This table contains 9 films that contain aluminium and their ionisation energy, band gap and electron affinity, each calculated with PBE in SIESTA 5.4.2. All structures were relaxed with PBEsol before these calculations.

| crystal | crystal structure | film | ionisation energy (eV) | band gap (eV) | electron affinity (eV) |
|---|---|---|---|---|---|
| Al2O3(0001) | R-3c | 13.0 Å | 6.6 | 5.07 | 1.536 |
| La2ScAlO6(11-20) | R-3 | 8.3 Å | 5.7 | 3.62 | 2.107 |
| Al2SbP(11-20) | R3m | 4.1 Å | 5.4 | 1.88 | 3.503 |
| YScAlN3(11-20) | P3m1 | 6.4 Å | 3.1 | 1.38 | 1.754 |
| AlIn4As2P3(11-20) | R3m | 8.3 Å | 5.1 | 1.33 | 3.802 |
| AlGa4Sb5(11-20) | R3m | 4.3 Å | 4.7 | 1.15 | 3.560 |
| AlBP2(010) | Cm | 6.6 Å | 5.1 | 0.87 | 4.228 |
| Sc3Al2N5(100) | C2/m | 17.6 Å | 3.7 | 0.87 | 2.859 |
| AlGa4N5(100) | I-4 | 14.1 Å | 5.6 | 0.20 | 5.389 |

The electron affinity ranges from 1.536 eV for Al2O3(0001) to 5.389 eV for AlGa4N5(100). As a rule, though with exceptions, the crystals with a larger electron affinity have a smaller band gap. The tendency does not hold for AlIn4As2P3(11-20) and Sc3Al2N5(100). The electron affinity of AlIn4As2P3(11-20) is larger, 3.802 eV against 2.859 eV, but its band gap, 1.33 eV, is larger than that of Sc3Al2N5(100), 0.87 eV. For the 3 crystals that contain scandium, the mean electron affinity is 2.240 eV. For the remaining crystals it is 3.670 eV.